# Density of states near the Fermi level, surface energy and work function computed for films with (11-20) faces

The table below lists the density of states near the Fermi level, surface energy and work function of 10 films with (11-20) faces, calculated with PBE in SIESTA.

| crystal | crystal structure | film | DOS within 0.2 eV of the Fermi level (states/eV per atom) | surface energy (J/m²) | work function (eV) |
|---|---|---|---|---|---|
| TaMoCN(11-20) | P3m1 | 4.4 Å | 0.4 | 2.8 | 3.88 |
| HfMoCN(11-20) | P3m1 | 4.5 Å | 0.7 | 2.7 | 3.42 |
| ZrHfN2(11-20) | P-6m2 | 4.8 Å | 0.6 | 2.6 | 3.13 |
| HfTaN2(11-20) | P-6m2 | 6.1 Å | 0.4 | 2.4 | 3.55 |
| TaFeN2(11-20) | P-6m2 | 5.9 Å | 0.7 | 1.7 | 3.49 |
| LuAuGe(11-20) | P6_3mc | 6.7 Å | 0.6 | 1.4 | 4.15 |
| Al4NiCu2(11-20) | R3m | 6.9 Å | 0.5 | 1.4 | 3.93 |
| SiGe2Pb(11-20) | R3m | 12.7 Å | 0.3 | 0.6 | 4.38 |
| In2SbAs(11-20) | R-3m | 6.2 Å | 0.7 | 0.5 | 4.01 |
| FeCuSe2(11-20) | P3m1 | 3.9 Å | 1.2 | 0.4 | 5.19 |

As a rule, though not without exceptions, crystals whose work function is larger have a lower surface energy. Not all crystals follow this pattern. The work function is larger for TaMoCN(11-20) (3.88 eV) than for ZrHfN2(11-20) (3.13 eV), whereas the surface energy of TaMoCN(11-20) (2.8 J/m²) is higher than that of ZrHfN2(11-20) (2.6 J/m²).